**Crystals of two elements: density of states near the Fermi level, mean nearest-neighbour distance and Fermi velocity**

Calculations with r2SCAN in VASP give the density of states near the Fermi level, mean nearest-neighbour distance and Fermi velocity of the 11 crystals of two elements shown in the table. The mean atomic mass follows from the formula alone and is not computed.

```
crystal             DOS within 0.2 eV of the Fermi level (states/eV per atom)  mean nearest-neighbour distance (Å)  mean Fermi velocity (×10⁵ m/s)  mean atomic mass (u)
Hg3Sb (Pmmm)                                                            0.344                               2.9901                            11.4                 180.9
NbAs (NiAs type)                                                        0.408                               2.6295                             3.2                  83.9
YP2 (P6/mmm)                                                            0.362                               2.6113                            10.3                  50.3
LaGe2 (I4/mmm)                                                          0.400                               2.5481                             7.4                  94.7
Hg3Sb (Fm-3m)                                                           0.460                               3.2162                             7.8                 180.9
Nb2N (CdI2 type)                                                        0.401                               2.1702                             6.3                  66.6
GdPt3 (Cu3Au type)                                                      0.646                               2.9135                             4.3                 185.6
La3Tl (Cu3Au type)                                                      1.316                               3.5840                             3.0                 155.3
CoMo (Pmma)                                                             0.864                               2.5717                             4.0                  77.4
CaTl (CsCl type)                                                        0.436                               3.3401                            10.3                 122.2
CuRu (P4/mmm)                                                           1.295                               2.5345                             3.9                  82.3
```

Of all entries, La3Tl has the highest density of states near the Fermi level (1.316 states/eV per atom) and Hg3Sb (Pmmm) the lowest (0.344 states/eV per atom). As a rule, though not without exception, a crystal with a higher Fermi velocity has a lower density of states near the Fermi level. An exception: GdPt3 has a higher Fermi velocity than NbAs (4.3 ×10⁵ m/s and 3.2 ×10⁵ m/s), but the density of states near the Fermi level of GdPt3, 0.646 states/eV per atom, is higher than that of NbAs, 0.408 states/eV per atom. The tendency fails for CaTl and LaGe2 too. Although the Fermi velocity of CaTl, 10.3 ×10⁵ m/s, is higher than that of LaGe2, 7.4 ×10⁵ m/s, the density of states near the Fermi level of CaTl, 0.436 states/eV per atom, is higher than that of LaGe2, 0.400 states/eV per atom.